Computed gap between filled and empty levels and maximum atomic spin moment of selected point defects in crystals that contain magnesium

Calculated values of gap between filled and empty levels and maximum atomic spin moment for 8 point defects in crystals that contain magnesium follow. Method: HSE06. Program: VASP. All structures had been relaxed with r2SCAN prior to the calculations.

| crystal | crystal structure | defect | gap between filled and empty levels (eV) | max. spin moment of an atom (μB) |
|---|---|---|---|---|
| KMgF3 | cubic perovskite | K vacancy, cell of 39 atoms | 0.000 | 0.04 |
| Mg3WN4 | Pmn2_1 | Ta-doped, cell of 32 atoms | 0.456 | 0.23 |
| Mg2InSbN4 | Pmn2_1 | Au-doped, cell of 32 atoms | 0.984 | 0.31 |
| Mg2CdSe3 | Cc | As-doped, cell of 36 atoms | 1.047 | 0.33 |
| MgTiO3 | R-3 | 8.33% P | 1.817 | 0.38 |
| MgZn5O6 | C222 | Zn vacancy (site 2 of 3), cell of 23 atoms | 0.954 | 0.42 |
| MgMoO4 | P2/c | 12.5% P | 1.147 | 0.81 |
| MgAl2O4 | Cmcm | Fe-doped, cell of 42 atoms | 3.942 | 3.67 |

A larger maximum atomic spin moment mostly goes with a larger gap between filled and empty levels in this table. The Zn vacancy in MgZn5O6 has a larger maximum atomic spin moment than As-doped Mg2CdSe3 (0.42 μB against 0.33 μB). Its gap between filled and empty levels is nevertheless smaller: 0.954 eV against 1.047 eV.

Of the listed crystals, 4 contain oxygen. Their mean gap between filled and empty levels is 1.965 eV, against 0.622 eV for the remainder. The K vacancy in KMgF3 sits at the bottom in gap between filled and empty levels with 0.000 eV. Fe-doped MgAl2O4 sits at the top with 3.942 eV.